# Crystals that contain nitrogen: minimum direct gap, effective electron mass, density and volume per atom

For 12 crystals that contain nitrogen, the minimum direct gap, effective electron mass, density and volume per atom were computed with AM05, using VASP. The results are given in the table.

\begin{tabular}{lrrrrr}
\hline
crystal & structure & minimum direct gap (eV) & electron mass (mₑ) & density (g/cm³) & volume per atom (Å³) \\
\hline
Sn3N4 & P31c & 0.36 & 0.1 & 5.7 & 17.04 \\
AlIn2N3 & P3m1 & 0.38 & 0.1 & 6.0 & 13.78 \\
Y3GaN4 & P-43m & 0.41 & 0.3 & 5.1 & 16.11 \\
B3PN2 & Imm2 & 0.43 & 0.3 & 3.3 & 7.63 \\
Y2AlIn3N6 & Cm & 0.66 & 0.1 & 7.0 & 12.59 \\
HfPN3 & Amm2 & 0.81 & 0.5 & 5.9 & 14.18 \\
B3PN2 & I-4m2 & 1.44 & 0.4 & 3.3 & 7.58 \\
Y2AlGa3N6 & Cm & 1.84 & 0.3 & 5.3 & 13.01 \\
Sc3GaN4 & P-43m & 1.99 & 0.4 & 4.0 & 13.54 \\
Ge3N4 & P31c & 2.06 & 0.2 & 5.1 & 12.81 \\
ScAl4BN6 & P3m1 & 2.36 & 0.8 & 3.3 & 10.34 \\
CaCN2 & R-3m & 4.35 & 0.6 & 2.3 & 14.47 \\
\hline
\end{tabular}

Crystals with a larger effective electron mass mostly have a lower density, though this is a tendency and not a strict rule. HfPN3 and B3PN2 (Imm2) go against this trend. HfPN3 has the larger effective electron mass of the two (0.5 mₑ against 0.3 mₑ), yet its density (5.9 g/cm³) is higher than that of B3PN2 (Imm2) (3.3 g/cm³). The density ranges from 2.3 g/cm³ for CaCN2 to 7.0 g/cm³ for Y2AlIn3N6.

Keep in mind that these calculations say nothing about whether each crystal can be made. Some of them are known only from calculations.